# Crystals that contain oxygen, calculated degree of spin polarisation near the Fermi level, density of states near the Fermi level and maximum atomic spin moment

Below are degree of spin polarisation near the Fermi level, density of states near the Fermi level and maximum atomic spin moment for 10 crystals that contain oxygen. These are calculated values, obtained with PW91 in SIESTA. Relaxation of the structures was done earlier with PBEsol, not with the method used here. Mean atomic mass comes from the chemical formula, not from the calculations.

```
crystal    structure  degree of spin polarisation (%)  DOS within 0.2 eV of the Fermi level (states/eV per atom)  mean atomic mass (u)  max. spin moment of an atom (μB)
BaZrFe2O6     P4/mmm                               61                                                        0.5                  43.6                             2.362
Sr2HfRuO6       I4/m                               98                                                        0.3                  55.1                             1.352
SrRu2SnO6       Imm2                               36                                                        0.6                  50.4                             0.826
Ba2FeMoO6     P4/mmm                               40                                                        0.3                  52.2                             3.470
RuSnPb2O6     P4/mmm                                6                                                        0.3                  73.0                             0.867
SrRu2PbO6       Imm2                               25                                                        0.5                  59.3                             1.165
BaSrRu2O6       Imm2                               26                                                        0.4                  52.3                             1.209
FeO        rock salt                              100                                                        0.6                  35.9                             3.641
MoO2        P4_2/mnm                               43                                                        0.4                  42.6                             1.608
GaInCuO4         R3m                               87                                                        0.3                  44.6                             0.605
```

Where the degree of spin polarisation near the Fermi level is higher, the mean atomic mass is mostly lower. Compare Sr2HfRuO6 with SrRu2SnO6. The degree of spin polarisation near the Fermi level is 98 % for Sr2HfRuO6 and 36 % for SrRu2SnO6. The mean atomic mass is 55.1 u for Sr2HfRuO6 and 50.4 u for SrRu2SnO6, so Sr2HfRuO6 has the higher mean atomic mass despite its higher degree of spin polarisation near the Fermi level. GaInCuO4 and MoO2 also break the trend. The degree of spin polarisation near the Fermi level is higher for GaInCuO4: 87 % against 43 %. The mean atomic mass of GaInCuO4 is nevertheless higher than that of MoO2, at 44.6 u against 42.6 u. FeO and RuSnPb2O6 mark the two ends of the degree of spin polarisation near the Fermi level range. The value is 100 % for FeO and 6 % for RuSnPb2O6.